This table contains 6 crystals with the half-Heusler structure that contain arsenic. Their maximum zone-centre phonon frequency without LO shift, lattice parameter a and band gap were computed with LDA in GPAW. Unlike the other columns, the mean atomic mass is derived directly from the formula rather than calculated.

\begin{tabular}{lrrrr}
\hline
crystal & max. phonon at Γ, no LO shift (cm⁻¹) & mean atomic mass (u) & a (Å) & band gap (eV) \\
\hline
LiZnAs & 342.06 & 49.1 & 5.803 & 0.76 \\
TiCoAs & 300.65 & 60.6 & 5.494 & 1.39 \\
MgNiAs & 296.80 & 52.6 & 5.658 & 0.00 \\
TiRhAs & 265.15 & 75.2 & 5.788 & 0.79 \\
ZrRhAs & 232.85 & 89.7 & 5.995 & 1.36 \\
HfRhAs & 220.72 & 118.8 & 5.975 & 0.50 \\
\hline
\end{tabular}

A higher mean atomic mass is in general accompanied by a lower maximum zone-centre phonon frequency without LO shift. The tendency is not followed by TiCoAs and MgNiAs. Although the mean atomic mass of TiCoAs is higher (60.6 u against 52.6 u), its maximum zone-centre phonon frequency without LO shift is higher than that of MgNiAs (300.65 cm⁻¹ against 296.80 cm⁻¹).

With 342.06 cm⁻¹, the maximum zone-centre phonon frequency without LO shift of LiZnAs is the highest in the table. That of HfRhAs, 220.72 cm⁻¹, is the lowest. The mean maximum zone-centre phonon frequency without LO shift is 239.57 cm⁻¹ among the 3 crystals that contain rhodium and 313.17 cm⁻¹ among the others. The maximum zone-centre phonon frequency without LO shift decreases at every step of the series TiRhAs 265.15 cm⁻¹, ZrRhAs 232.85 cm⁻¹, HfRhAs 220.72 cm⁻¹, in which a single element moves down its group.